A look at crystals of space group P3m1 through their formation energy, band gap and effective electron mass

The table below lists the formation energy, band gap and effective electron mass of 15 crystals of space group P3m1, all calculated with PBE+D3(BJ) in GPAW 26.7.0.

```
crystal,formation energy (eV/atom),band gap (eV),electron mass (mₑ)
ZrPtS4,-1.057,0.4,0.591
ZnPb2I6,-0.856,1.4,0.581
HgPbI4,-0.752,1.2,0.579
Zr4SeS7,-1.648,0.3,0.568
ZrHfSn2Se2S6,-1.034,0.4,0.568
Al6Ga2Te2Se3S3,-0.584,0.8,0.559
HfSn4Se2S8,-0.738,0.6,0.496
YAlO3,-3.060,2.9,0.389
Sn5SeS9,-0.533,0.8,0.386
LiAuIBr,-0.772,0.7,0.199
LaAlTe3,-0.827,0.5,0.172
BeCd2SeS2,-0.608,1.0,0.152
Al2Ga5InSe8,-0.571,0.9,0.134
GaIn3Te2S2,-0.422,0.4,0.094
ZnHgS2,-0.526,0.5,0.079
```

The largest effective electron mass belongs to ZrPtS4 (0.591 mₑ), while ZnHgS2 has the smallest (0.079 mₑ). As a rule of thumb, the formation energy runs against the effective electron mass here. A crystal whose effective electron mass is larger mostly has a formation energy that is lower. The tendency does not hold everywhere. Compared with YAlO3, HgPbI4 has a larger effective electron mass (0.579 mₑ against 0.389 mₑ) but a higher formation energy (−0.752 eV/atom against −3.060 eV/atom). Although YAlO3 and Sn5SeS9 share almost the same effective electron mass, 0.389 mₑ and 0.386 mₑ, the formation energy of YAlO3 is −3.060 eV/atom and that of Sn5SeS9 is −0.533 eV/atom. The 3 crystals that contain zirconium have a mean effective electron mass of 0.576 mₑ, while the rest average 0.318 mₑ.